**Crystals of space group I4/m: band gap, volume per atom and lattice parameter c**

For 6 crystals of space group I4/m, we calculated the band gap, volume per atom and lattice parameter c. The calculations used PBE+D3(BJ) and were carried out in VASP.

| crystal | band gap (eV) | volume per atom (Å³) | c (Å) |
|---|---|---|---|
| NbF5 | 4.4 | 14.62 | 4.0838 |
| AsF5 | 3.7 | 13.72 | 3.8559 |
| GeO2 | 2.7 | 11.68 | 2.8977 |
| BiF5 | 1.9 | 15.62 | 4.3378 |
| NiO2 | 0.4 | 10.68 | 2.8466 |
| SnS2 | 0.2 | 26.56 | 3.7372 |

Look down the table, and a pattern appears. A larger lattice parameter c generally goes with a larger volume per atom. Compare NbF5 with SnS2. The lattice parameter c is 4.0838 Å for NbF5 and 3.7372 Å for SnS2. The volume per atom is 14.62 Å³ for NbF5 and 26.56 Å³ for SnS2. So NbF5 has the larger lattice parameter c but the smaller volume per atom. At the top of the volume per atom scale sits SnS2, with 26.56 Å³. At the bottom sits NiO2, with 10.68 Å³.